Calculated Fermi velocity and density of states near the Fermi level are given for 15 crystals that contain antimony. The calculations were done with PBE in SIESTA. Relaxation of the structures was done beforehand, with PBEsol. Unlike the other columns, the mean atomic mass is taken from the formula. No calculation is needed for it.

\begin{tabular}{lrrrr}
\hline
crystal & structure & mean Fermi velocity (×10⁵ m/s) & DOS within 0.2 eV of the Fermi level (states/eV per atom) & mean atomic mass (u) \\
\hline
InAuSb2 & P3m1 & 6.54 & 0.53 & 138.83 \\
Ag2AuSb & P-3m1 & 10.13 & 0.32 & 133.62 \\
MnPtSb & half-Heusler & 7.82 & 0.27 & 123.93 \\
SiPbSb2 & P3m1 & 7.98 & 0.24 & 119.70 \\
In2SbAs & Cm & 8.99 & 0.41 & 106.58 \\
Mo2SbAs & P-6m2 & 4.73 & 0.56 & 97.15 \\
MnPdSb & half-Heusler & 8.01 & 0.28 & 94.37 \\
CoNiSbI & P3m1 & 2.93 & 0.78 & 91.57 \\
FeNiSbI & P3m1 & 2.08 & 1.05 & 90.80 \\
FeSb & NiAs type & 3.09 & 0.93 & 88.80 \\
MnSb & NiAs type & 3.69 & 0.62 & 88.35 \\
AlInSbAs & Pmm2 & 9.54 & 0.39 & 84.62 \\
ZnNiSb & half-Heusler & 8.42 & 0.38 & 81.94 \\
MnNiSb & half-Heusler & 8.31 & 0.24 & 78.46 \\
AlInSbP & Pmm2 & 9.57 & 0.36 & 73.63 \\
\hline
\end{tabular}

Crystals with a higher Fermi velocity mostly have a lower density of states near the Fermi level. This is a tendency, not a strict rule. In2SbAs is an exception. Its Fermi velocity is higher than that of MnPtSb (8.99 ×10⁵ m/s against 7.82 ×10⁵ m/s). Yet its density of states near the Fermi level, 0.41 states/eV per atom, is higher than that of MnPtSb, 0.27 states/eV per atom.